### Table of Fermi velocity and lattice parameter a for crystals of the WC type

The following table reports calculated Fermi velocity and lattice parameter a for 9 crystals of the WC type. The calculations were made with PBEsol, and GPAW was used throughout.

```
crystal,mean Fermi velocity (×10⁵ m/s),a (Å)
InSb,11.6,3.2921
InP,8.5,3.7564
LiMg,8.2,3.1036
WP,6.9,3.2137
MoP,6.2,3.2105
AgMo,5.9,2.7393
TaCu,4.8,2.7618
CrP,3.8,3.0400
TiNi,2.2,2.7401
```

- A tendency is apparent: the lattice parameter a is mostly larger in those crystals where the Fermi velocity is higher.
- The tendency does not hold for AgMo and CrP. With a Fermi velocity of 5.9 ×10⁵ m/s, AgMo lies above CrP at 3.8 ×10⁵ m/s, yet the lattice parameter a of AgMo is smaller, with 2.7393 Å against 3.0400 Å.
- Of the crystals in the table, InP has the largest lattice parameter a, at 3.7564 Å, and AgMo the smallest, at 2.7393 Å.